We ran r2SCAN calculations in the unnamed plane-wave code for 15 films that contain selenium, and the table shows the resulting surface energy and band gap.

```
crystal	crystal structure	film	surface energy (J/m²)	band gap (eV)
Pb3Se2S(010)	Immm	6.0 Å	0.152	1.79
BeCdHgSe3(11-20)	P3m1	4.1 Å	0.156	2.35
Be3CdSeS3(11-20)	R3m	9.0 Å	0.189	2.24
Cd4HgTe4Se(100)	Imm2	9.1 Å	0.239	1.59
SnPbSe2(11-20)	R-3m	17.3 Å	0.254	0.78
ZnCd4Te4Se(100)	I-4m2	6.7 Å	0.308	1.66
Zn4CdTe4Se(100)	Imm2	8.6 Å	0.318	2.17
GeSnSeS(11-20)	R3m	6.0 Å	0.320	0.99
Zn3Hg2Se5(100)	Imm2	6.2 Å	0.339	1.65
ZnCd2Se2S(100)	I-4m2	4.2 Å	0.341	2.37
Mg2Cd3Te3Se2(010)	Cm	6.7 Å	0.377	2.31
MgZnSe2(11-20)	P3m1	6.2 Å	0.452	3.05
SrAlGaSe4(101)	P4/nbm	7.2 Å	0.617	2.45
PdAsSe(110)	P2_13	8.6 Å	0.766	0.00
Mg2ZnCdSe4(100)	I-42m	8.9 Å	1.161	0.62
```

Among the crystals in the table, MgZnSe2(11-20) has the largest band gap at 3.05 eV, and PdAsSe(110) has the smallest at 0.00 eV. For these crystals, surface energy and band gap vary largely independently of each other.